The following table summarises the volume per atom, net spin moment per atom and degree of spin polarisation near the Fermi level obtained so far for 14 crystals that contain cobalt. Every value comes from a calculation with PBEsol, run in VASP 6.6.1.

| crystal | volume per atom (Å³) | net moment per atom (μB) | degree of spin polarisation (%) |
|---|---|---|---|
| V2CoPtSi4 (Pm) | 13.1 | 0.033 | 6 |
| Al4CoCu2Pt (Cmmm) | 12.9 | 0.066 | 19 |
| Li6CoPb2 (P-62m) | 18.0 | 0.094 | 58 |
| CoCuMo2 (P3m1) | 13.4 | 0.159 | 9 |
| CoPd3Ge2 (Amm2) | 14.4 | 0.257 | 52 |
| Co3Cu4Pt (P3m1) | 11.7 | 0.600 | 49 |
| FeCo2NiB2 (Cm) | 8.5 | 0.602 | 46 |
| CoNi2Pt3 (C2/m) | 13.0 | 0.690 | 63 |
| AlCo (P-3m1) | 12.7 | 0.709 | 48 |
| Co2NiCu (R3m) | 10.6 | 0.902 | 60 |
| MnCo3Ni3Pt (P-4m2) | 11.2 | 1.147 | 21 |
| MnCoNi2 (R3m) | 11.0 | 1.543 | 43 |
| Fe5Co3Ni2 (Cmmm) | 10.8 | 1.833 | 44 |
| Fe4Co2NiPd (P4mm) | 11.5 | 1.915 | 68 |

Among these crystals, Fe4Co2NiPd has the largest net spin moment per atom, at 1.915 μB, while V2CoPtSi4 has the smallest, at 0.033 μB. There is a general tendency for the volume per atom to be smaller where the net spin moment per atom is larger, even if not every crystal follows it. Against this trend, Fe4Co2NiPd combines a larger net spin moment per atom than FeCo2NiB2 (1.915 μB versus 0.602 μB) with a volume per atom that is larger (11.5 Å³ versus 8.5 Å³). With a net spin moment per atom of 0.257 μB against 0.066 μB for Al4CoCu2Pt, CoPd3Ge2 too has the larger net spin moment per atom of its pair, and yet its volume per atom, at 14.4 Å³, is larger than the 12.9 Å³ found for Al4CoCu2Pt. For the rest of the table the mean net spin moment per atom is 0.274 μB, whereas for the 7 crystals that contain nickel it is 1.233 μB.